### Density of states near the Fermi level, work function and surface energy of films with (110) faces

Density of states near the Fermi level, work function and surface energy of 18 films with (110) faces, from PBEsol calculations in VASP 6.6.1.

| crystal | crystal structure | film | DOS within 0.2 eV of the Fermi level (states/eV per atom) | work function (eV) | surface energy (J/m²) |
|---|---|---|---|---|---|
| TaC(110) | rock salt | 4.7 Å | 0.676 | 4.3 | 3.750 |
| TiMoN(110) | I4_1md | 7.4 Å | 0.829 | 3.6 | 2.978 |
| TiNi4Mo(110) | C2/m | 5.0 Å | 1.252 | 4.5 | 2.926 |
| Fe2CoNi2(110) | I4/mmm | 5.2 Å | 1.318 | 4.8 | 2.748 |
| Fe3Si(110) | Fm-3m | 5.9 Å | 0.914 | 4.9 | 2.628 |
| Ta(110) | bcc | 7.0 Å | 1.260 | 4.9 | 2.597 |
| WMoN2(110) | Pmm2 | 7.0 Å | 0.598 | 3.9 | 2.014 |
| ZnFeNi2(110) | Pmmm | 6.1 Å | 0.769 | 4.9 | 1.962 |
| Nb2Au3(110) | I4/mmm | 8.1 Å | 0.895 | 4.6 | 1.874 |
| HfCo(110) | CsCl type | 13.2 Å | 0.809 | 4.1 | 1.871 |
| TiAl(110) | P4/mmm | 7.9 Å | 1.073 | 4.1 | 1.833 |
| MnZn2Au(110) | P4/mmm | 5.9 Å | 0.644 | 4.6 | 1.433 |
| YRh(110) | CsCl type | 14.4 Å | 0.651 | 3.6 | 1.418 |
| Ta2V3CN4(110) | I4/mmm | 6.3 Å | 0.658 | 3.4 | 1.407 |
| YSb(110) | rock salt | 6.5 Å | 0.458 | 4.0 | 1.236 |
| Al2Cu(110) | Pmmm | 4.3 Å | 0.494 | 4.4 | 1.082 |
| LiZn(110) | CsCl type | 6.4 Å | 0.336 | 3.7 | 0.829 |
| In4Cu(110) | Ccce | 10.9 Å | 0.387 | 4.2 | 0.646 |

TaC(110) has the highest surface energy (3.750 J/m²), and In4Cu(110) has the lowest surface energy (0.646 J/m²). On the whole, the higher the density of states near the Fermi level, the higher the surface energy.

Against the trend, TiAl(110) has a higher density of states near the Fermi level than TaC(110), 1.073 states/eV per atom against 0.676 states/eV per atom, while its surface energy of 1.833 J/m² is lower than the 3.750 J/m² of TaC(110). Crystals that contain molybdenum (3 of them) average 2.639 J/m² in surface energy, against 1.821 J/m² for the others.